Computed mean nearest-neighbour distance, energy above the bulk, density of states near the Fermi level and band gap across sheets that contain tellurium

The table below lists mean nearest-neighbour distance, energy above the bulk, density of states near the Fermi level and band gap for 15 sheets that contain tellurium. All values were calculated with r2SCAN+D3(BJ) in VASP.

```
crystal	form	mean nearest-neighbour distance (Å)	energy above the bulk (J/m²)	DOS within 0.2 eV of the Fermi level (states/eV per atom)	band gap (eV)
PdPtTeS	2 layers	2.47	0.780	0.51	0.0
NbWTe2S2	single layer	2.53	0.525	0.59	0.0
TaWTe2S2	single layer	2.53	0.516	0.54	0.0
NbWTe4	single layer	2.74	0.485	0.61	0.0
TiTe2	5 layers	2.76	0.461	0.41	0.0
Ti2PTe2	single layer	2.59	0.441	0.40	0.0
CuTe	4 layers	2.58	0.438	0.36	0.0
MoTe2	2 layers	2.73	0.432	0.20	0.0
HfTaTe2S2	3 layers	2.59	0.428	0.47	0.0
HfTaTe4	single layer	2.82	0.409	0.46	0.0
TaPtTe5	single layer	2.73	0.403	0.24	0.0
GeTeSe	3 layers	2.65	0.361	0.52	0.0
CdSnTeSe	2 layers	2.76	0.322	0.14	0.0
TiSnTe2Se2	single layer	2.67	0.318	0.19	0.0
HfSnTe2S2	single layer	2.66	0.306	0.13	0.0
```

The density of states near the Fermi level and the energy above the bulk broadly rise together: where the density of states near the Fermi level is higher, the energy above the bulk is mostly higher. GeTeSe and Ti2PTe2 go against this trend: GeTeSe has the higher density of states near the Fermi level of the two (0.52 states/eV per atom against 0.40 states/eV per atom), yet its energy above the bulk is lower (0.361 J/m² against 0.441 J/m²). The 3 crystals that contain tin have a mean energy above the bulk of 0.315 J/m², compared with 0.473 J/m² for the rest. The energy above the bulk ranges from 0.306 J/m² for HfSnTe2S2 to 0.780 J/m² for PdPtTeS. PdPtTeS and GeTeSe are close in density of states near the Fermi level (0.51 states/eV per atom, 0.52 states/eV per atom) yet far apart in energy above the bulk (0.780 J/m², 0.361 J/m²).